The surface energy and mean nearest-neighbour distance of 14 films with (001) faces fill the table below. None of these numbers is measured. UPET 0.3.1 computes them all with PET-OMAD-S.

| crystal | crystal structure | film | surface energy (J/m²) | mean nearest-neighbour distance (Å) |
|---|---|---|---|---|
| CaTe(001) | rock salt | 18.9 Å | 0.32 | 3.12 |
| KCl(001) | rock salt | 12.5 Å | 0.13 | 3.10 |
| Hf5Te4(001) | I4/m | 5.7 Å | 1.14 | 2.85 |
| Cu3Sn(001) | Pmmn | 9.6 Å | 0.86 | 2.56 |
| HfSe2(001) | P2_1/c | 6.6 Å | 0.43 | 2.52 |
| WMo(001) | P2_1/m | 5.1 Å | 3.50 | 2.49 |
| FeSb2(001) | Pnnm | 6.2 Å | 1.15 | 2.43 |
| NiSi(001) | P2_13 | 8.9 Å | 0.98 | 2.31 |
| ReP3(001) | Pnma | 5.2 Å | 1.89 | 2.26 |
| Sc2InN3(001) | Immm | 19.2 Å | 2.71 | 2.18 |
| TiTa2C3(001) | Immm | 9.4 Å | 3.99 | 2.13 |
| Ti2NbN3(001) | I4/mmm | 12.8 Å | 1.32 | 2.09 |
| LiNiO2(001) | I4_1/amd | 6.3 Å | 1.39 | 1.90 |
| GeO2(001) | I4_1/amd | 4.6 Å | 1.83 | 1.90 |

Between KCl(001), at 0.13 J/m², and TiTa2C3(001), at 3.99 J/m², lie the surface energies of all the other crystals. Sort the crystals by mean nearest-neighbour distance, and their surface energies mostly run the other way. The trend does not hold for WMo(001) and Ti2NbN3(001). The mean nearest-neighbour distance of WMo(001) (2.49 Å) exceeds that of Ti2NbN3(001) (2.09 Å), while the surface energy of WMo(001) (3.50 J/m²) is higher than the 1.32 J/m² of Ti2NbN3(001).